**Maximum atomic spin moment, Fermi velocity, degree of spin polarisation near the Fermi level and density of states near the Fermi level: results for crystals of three elements**

Below are 6 crystals of three elements with their maximum atomic spin moment, Fermi velocity, degree of spin polarisation near the Fermi level and density of states near the Fermi level. We computed them with PBEsol, using the unnamed code. All crystal structures had been relaxed with PBE before these calculations.

```
crystal  structure  max. spin moment of an atom (μB)  mean Fermi velocity (×10⁵ m/s)  degree of spin polarisation (%)  DOS within 0.2 eV of the Fermi level (states/eV per atom)
FeCoNi        I4mm                              2.73                           1.791                               77                                                      1.312
Fe2CoNi         Cm                              2.59                           2.609                               60                                                      0.919
MnCo2Pd       P4mm                              3.43                           3.045                               48                                                      0.742
MnFeNi        I4mm                              2.22                           2.261                               41                                                      1.430
MnCo2Ni       Pmm2                              2.22                           1.810                               17                                                      1.520
MnCo2Pt       Pmm2                              2.96                           1.967                                9                                                      1.419
```

Crystals with a larger maximum atomic spin moment mostly have a lower density of states near the Fermi level. MnCo2Pt is an exception. Its maximum atomic spin moment is larger than that of Fe2CoNi (2.96 μB against 2.59 μB), but its density of states near the Fermi level is higher (1.419 states/eV per atom against 0.919 states/eV per atom).